Ran 7 point defects in crystals that contain silicon in SevenNet 0.13.0 with SevenNet-l3i5. The table lists the resulting distance to the site's neighbours and change in volume per atom.

```
crystal     crystal structure                                           defect  mean distance to neighbours (Å)  change in volume (%)
SiC                      P3m1                                            20% P                            1.861                  -1.8
Si3N4                    P31c                       Sb-doped, cell of 28 atoms                            2.001                   4.7
Si3Sn2C                  P3m1                       Co-doped, cell of 24 atoms                            2.370                  -1.6
SiGe                     Amm2  25% Al, −1.2% biaxial strain in the (100) plane                            2.478                   2.0
LaRu3Si2               P6/mmm                                           25% Ga                            2.533                   1.1
Co3IrSi3Ge                 R3                       Cu-doped, cell of 32 atoms                            2.602                  -0.5
Pt2SiGe                P2_1/m                                         12.5% As                            2.750                   0.2
```

Sb-doped Si3N4 has the largest change in volume per atom in the table, 4.7 %. SiC with 20% P has the smallest, -1.8 %. Sorting by distance to the site's neighbours says little about change in volume per atom here.